Calculated with PBE in FLEUR, the maximum atomic spin moment, density of states near the Fermi level and degree of spin polarisation near the Fermi level of 7 crystals that contain aluminium are listed here. Before these calculations, all structures had been relaxed with PBEsol. The mean atomic masses are fixed by the formulas and were not calculated.

```
crystal     structure  mean atomic mass (u)  max. spin moment of an atom (μB)  DOS within 0.2 eV of the Fermi level (states/eV per atom)  degree of spin polarisation (%)
Al5CoW2        P4/mmm                    70                               1.3                                                       0.41                             55.9
MnAl2CoPt4       R-3m                   119                               3.6                                                       0.79                             47.3
MnAl2FePt4       R-3m                   118                               3.7                                                       0.71                             42.0
AlFeCoNi         P4mm                    50                               2.8                                                       0.85                             57.1
TbZn2Al       Heusler                    79                               5.8                                                       2.14                             86.4
AlFeCu3Pd3      P-4m2                    74                               3.1                                                       0.59                             60.1
Al3CoCu2       P4/mmm                    44                               0.5                                                       0.32                             14.9
```

Crystals with a higher mean atomic mass mostly have a larger maximum atomic spin moment as well. An exception is MnAl2CoPt4. Its mean atomic mass, 119 u, is higher than that of TbZn2Al, 79 u, but its maximum atomic spin moment, 3.6 μB, is smaller than the 5.8 μB of TbZn2Al. The largest maximum atomic spin moment is that of TbZn2Al, at 5.8 μB, and the smallest is that of Al3CoCu2, at 0.5 μB.